Shear modulus, Grüneisen parameter and band gap for a set of crystals of three elements

Listed are 8 crystals of three elements together with their shear modulus, Grüneisen parameter and band gap. The numbers come from calculations with PBEsol, run in Quantum ESPRESSO.

| crystal | structure | shear modulus (GPa) | Grüneisen parameter at 300 K | band gap (eV) |
|---|---|---|---|---|
| Mg3PbS4 | Pm-3m | 43.1 | 2.25 | 0.000 |
| KHgAs | P6_3/mmc | 17.0 | 1.26 | 0.000 |
| SrCd3O4 | Pm-3m | 55.8 | 2.32 | 0.000 |
| La3InN | Pm-3m | 45.4 | 1.18 | 0.000 |
| Be4TeS3 | P-43m | 57.5 | 0.88 | 1.600 |
| Rb6TeSe2 | Immm | 6.5 | 1.34 | 1.825 |
| ZnAl2Se4 | I-4 | 25.8 | 0.62 | 2.183 |
| MgCO3 | R-3c | 66.1 | 1.32 | 5.003 |

Within this table, the shear modulus and the band gap look unrelated. Of all entries, MgCO3 has the highest shear modulus (66.1 GPa) and Rb6TeSe2 has the lowest shear modulus (6.5 GPa).